For 11 point defects in crystals that contain tin, we calculated the substitution energy and distance to the site's neighbours with PET-OMat-S in UPET 0.3.1, and the results are collected below.

\begin{tabular}{lrrrr}
\hline
crystal & crystal structure & defect & substitution energy (eV) & mean distance to neighbours (Å) \\
\hline
Si2Ge13Sn & P3m1 & In-doped, cell of 48 atoms & 0.79 & 2.6978 \\
TiSn3S8 & R-3m & Te-doped, cell of 24 atoms & 0.61 & 2.9118 \\
Cu2ZnSnS4 & I-4 & Fe-doped, cell of 32 atoms & 0.55 & 2.2833 \\
MgZnSn2O6 & R3 & Ga-doped, cell of 40 atoms & -0.20 & 1.9892 \\
SiSn3S8 & – & Sb-doped, sheet, cell of 24 atoms & 0.93 & 2.6599 \\
Si3Ge3Sn2 & Cm & Al-doped, cell of 32 atoms & -0.16 & 2.5211 \\
Si5Sn3 & R3m & As-doped, +1.6\% biaxial strain in the (0001) plane, cell of 32 atoms & 0.16 & 2.5596 \\
Si2GeSn & Pmm2 & In-doped, cell of 24 atoms & 0.53 & 2.7562 \\
Ge9Sn & R3m & P-doped, cell of 30 atoms & 0.27 & 2.4749 \\
Ge3Sn & P6\_3mc & P-doped, cell of 32 atoms & 0.32 & 2.5722 \\
GeSnSb4Te8 & – & Bi-doped, sheet, cell of 28 atoms & 1.09 & 3.1176 \\
\hline
\end{tabular}

The distance to the site's neighbours is largest for Bi-doped GeSnSb4Te8 and smallest for Ga-doped MgZnSn2O6, at 3.1176 Å and 1.9892 Å respectively. On the whole, crystals with a higher substitution energy also have a larger distance to the site's neighbours, though the trend is not strict. This does not hold for Fe-doped Cu2ZnSnS4 and As-doped Si5Sn3. The substitution energy of Fe-doped Cu2ZnSnS4 is higher (0.55 eV against 0.16 eV), but its distance to the site's neighbours of 2.2833 Å is smaller than the 2.5596 Å of As-doped Si5Sn3.